**Crystals of space group Cmmm that contain oxygen: lattice parameter b, formation energy and lattice parameter c**

SIESTA calculations with AM05 give the lattice parameter b, formation energy and lattice parameter c listed here for 8 crystals of space group Cmmm that contain oxygen.

| crystal | b (Å) | formation energy (eV/atom) | c (Å) |
|---|---|---|---|
| Sr3ZnO4 | 10.32 | -2.38 | 3.4435 |
| Ca3ZnO4 | 9.39 | -2.62 | 3.3001 |
| NbSeO | 9.12 | -1.51 | 3.2228 |
| ZrGeO4 | 6.71 | -2.40 | 3.0815 |
| Mg3ZnO4 | 8.50 | -2.43 | 3.0086 |
| TaNbO4 | 6.99 | -2.60 | 2.8741 |
| WGeO4 | 6.78 | -1.65 | 2.8415 |
| NbWO4 | 7.05 | -2.23 | 2.7652 |

Here the lattice parameter c says little about the formation energy. Split by whether they contain zinc, the crystals give mean formation energy values of -2.48 eV/atom (3 crystals) and -2.08 eV/atom (the rest). In the series Mg3ZnO4 -2.43 eV/atom, Ca3ZnO4 -2.62 eV/atom, Sr3ZnO4 -2.38 eV/atom, one element moves down its group, but the formation energy neither rises nor falls throughout.